Computed formation energy, band gap and mean nearest-neighbour distance across crystals that contain selenium

For 14 crystals that contain selenium I computed the formation energy, band gap and mean nearest-neighbour distance with PBEsol in VASP, and the results are collected in the table below. Unlike the other columns, the mean atomic mass is simply worked out from the formula.

```
crystal             formation energy (eV/atom)  band gap (eV)  mean atomic mass (u)  mean nearest-neighbour distance (Å)
WSe3O12 (R-3)                           -0.784           1.00                  38.3                                1.817
W3SeO12 (P4)                            -1.685           0.00                  51.4                                1.801
AlSbSe2O2 (Cmmm)                        -1.003           0.00                  56.4                                2.127
Al4Cu4Te3SeS4 (P1)                      -0.557           1.08                  59.5                                2.357
MgZn7Se8 (Pm)                           -0.724           1.36                  69.6                                2.449
LiSbSe2 (P3m1)                          -0.529           0.38                  71.7                                2.640
Li2ZrPbSe4 (Pmm2)                       -1.047           0.22                  78.5                                2.704
Ba2TiNbSe6 (P-3m1)                      -1.429           0.00                  88.9                                2.755
SnSe2 (I-42d)                           -0.264           0.97                  92.2                                2.553
SrWSe4 (I4_1/a)                         -0.687           0.57                  97.9                                2.463
Ag2HgSnSe3S (Cm)                        -0.212           0.00                 100.5                                2.519
Cd5TeSe4 (Imm2)                         -0.517           0.29                 100.6                                2.651
Ta2Te2Se9 (Fdd2)                        -0.240           0.35                 102.1                                2.508
Hg6Te5Se (P3m1)                         -0.147           0.00                 160.0                                2.780
```

Of all the entries, Hg6Te5Se shows the largest mean nearest-neighbour distance (2.780 Å) and W3SeO12 the smallest (1.801 Å). There is a general tendency for the mean atomic mass to be higher where the mean nearest-neighbour distance is larger, with some exceptions. One pair that goes against the trend is Li2ZrPbSe4 and Ta2Te2Se9. The mean nearest-neighbour distance is 2.704 Å for Li2ZrPbSe4 and 2.508 Å for Ta2Te2Se9, while the mean atomic mass is 78.5 u and 102.1 u, so the mean atomic mass of Li2ZrPbSe4 is lower despite its larger mean nearest-neighbour distance.